Calculated values of minimum direct gap and formation energy are given for 10 crystals that contain tellurium. All calculations were carried out in GPAW 26.7.0 at the PBE+D3(BJ) level.

\begin{tabular}{lrrr}
\hline
crystal & structure & minimum direct gap (eV) & formation energy (eV/atom) \\
\hline
BiSbTe3 & Pmc2\_1 & 0.365 & -0.1227 \\
In2Te5 & Cmc2\_1 & 0.805 & -0.1855 \\
Ga2HgTe4 & I-4 & 0.811 & -0.2663 \\
Bi4TeSe5 & C2/m & 0.215 & -0.3449 \\
W2TeSe3 & Pmn2\_1 & 0.873 & -0.4279 \\
In4TeSeS2 & Cm & 0.501 & -0.4763 \\
MoTeS & P6\_3mc & 1.297 & -0.6120 \\
W2TeS3 & Pmn2\_1 & 1.162 & -0.7230 \\
ZrMoTeO8 & P3m1 & 3.294 & -1.9161 \\
Y4TeSeO4 & C2/m & 1.647 & -3.1086 \\
\hline
\end{tabular}

A tendency is seen for the formation energy to be lower where the minimum direct gap is larger. Against this tendency, the formation energy of In2Te5 (−0.1855 eV/atom) is higher than that of Bi4TeSe5 (−0.3449 eV/atom), even though the minimum direct gap of In2Te5 (0.805 eV) is larger than that of Bi4TeSe5 (0.215 eV). The highest formation energy in the table is found for BiSbTe3 (−0.1227 eV/atom), the lowest for Y4TeSeO4 (−3.1086 eV/atom).